Crystals of space group C2/m: calculated formation energy, shear modulus and mean nearest-neighbour distance

Below are the formation energy, shear modulus and mean nearest-neighbour distance for 9 crystals of space group C2/m. All values come from PET-OMat-S calculations that I ran in UPET 0.3.1.

```
crystal     formation energy (eV/atom)  shear modulus (GPa)  mean nearest-neighbour distance (Å)
Ca5SeS4                        -2.1269                36.85                               2.8556
Hf5SnN6                        -1.2981                90.24                               2.2247
HfNb4N5                        -1.1354               117.19                               2.1913
Ta3Se4                         -0.6469                52.29                               2.6129
SnPb4Se4S                      -0.5350                23.17                               3.0312
Hf4CdPt                        -0.3821                46.31                               2.9421
PtSn3Se4S4                     -0.3792                23.16                               2.5386
CsYZn8                         -0.0605                11.88                               2.7495
Ba2Ca5                          0.0310                 5.69                               3.9163
```

In general, a higher formation energy goes with a lower shear modulus in this set, with some exceptions. One exception is HfNb4N5: its formation energy is higher than that of Ca5SeS4 (-1.1354 eV/atom against -2.1269 eV/atom), yet its shear modulus is higher (117.19 GPa against 36.85 GPa).

No crystal in the table exceeds HfNb4N5 in shear modulus (117.19 GPa), and none falls below Ba2Ca5 (5.69 GPa). Mean shear modulus: 84.58 GPa for the 3 crystals that contain hafnium, 25.51 GPa for the others.